## Volume per atom and formation energy for a set of crystals that contain gallium

Table contents: volume per atom and formation energy of 11 crystals that contain gallium, from PET-MAD-S 1.6+D3(BJ) calculations performed with UPET.

| crystal | structure | volume per atom (Å³) | formation energy (eV/atom) |
|---|---|---|---|
| GaIn5P6 | P-4m2 | 24.399 | -0.3730 |
| GaCuTeS | R3m | 22.426 | -0.4693 |
| YAlGaN3 | P3m1 | 10.574 | -1.1220 |
| GaCd2CuS4 | I-42m | 21.459 | -0.7937 |
| ScGaN2 | R-3m | 10.222 | -1.2811 |
| GaIn5As6 | P-4m2 | 27.038 | -0.3679 |
| YSc2GaN4 | R3m | 11.451 | -1.6826 |
| AlGaInAs3 | P3m1 | 24.298 | -0.4466 |
| Al3Ga2InN6 | P1 | 11.401 | -1.0832 |
| Al2Ga3SbAs3N3 | P31m | 16.935 | -0.0801 |
| GaTlS2 | P3m1 | 24.220 | -0.5147 |

In most cases the volume per atom is larger where the formation energy is higher. Al2Ga3SbAs3N3 deviates from this trend: its formation energy (-0.0801 eV/atom) exceeds that of AlGaInAs3 (-0.4466 eV/atom), yet its volume per atom (16.935 Å³) is smaller than that of AlGaInAs3 (24.298 Å³).